Crystals of three elements and their volume per atom, density and formation energy

We calculated the volume per atom, density and formation energy of 6 crystals of three elements with PBEsol. The runs were done in the unnamed code. The table shows the results. The calculations do not give the mean atomic mass. The formula does.

<table>
<tr><th>crystal</th><th>structure</th><th>volume per atom (Å³)</th><th>density (g/cm³)</th><th>formation energy (eV/atom)</th><th>mean atomic mass (u)</th></tr>
<tr><td>Sc4AlN5</td><td>C2/m</td><td>10.6</td><td>4.3</td><td>-1.862</td><td>27.7</td></tr>
<tr><td>TiNbO4</td><td>Cmmm</td><td>11.0</td><td>5.1</td><td>-2.864</td><td>34.1</td></tr>
<tr><td>ZrNbSi2</td><td>P2_1/m</td><td>16.2</td><td>6.2</td><td>-0.818</td><td>60.1</td></tr>
<tr><td>TaBC2</td><td>P6_3mc</td><td>10.3</td><td>8.7</td><td>0.532</td><td>53.9</td></tr>
<tr><td>Ag3Pd3Sn2</td><td>Pm</td><td>16.8</td><td>10.9</td><td>-0.293</td><td>110.0</td></tr>
<tr><td>Hf4CoIr7</td><td>C2/m</td><td>15.9</td><td>18.4</td><td>-0.638</td><td>176.5</td></tr>
</table>

The volume per atom and the mean atomic mass tend to rise together. A larger volume per atom mostly goes with a higher mean atomic mass. The tendency does not hold for Sc4AlN5 and TaBC2. The volume per atom of Sc4AlN5 is larger (10.6 Å³, against 10.3 Å³ for TaBC2). Its mean atomic mass is lower (27.7 u, against 53.9 u).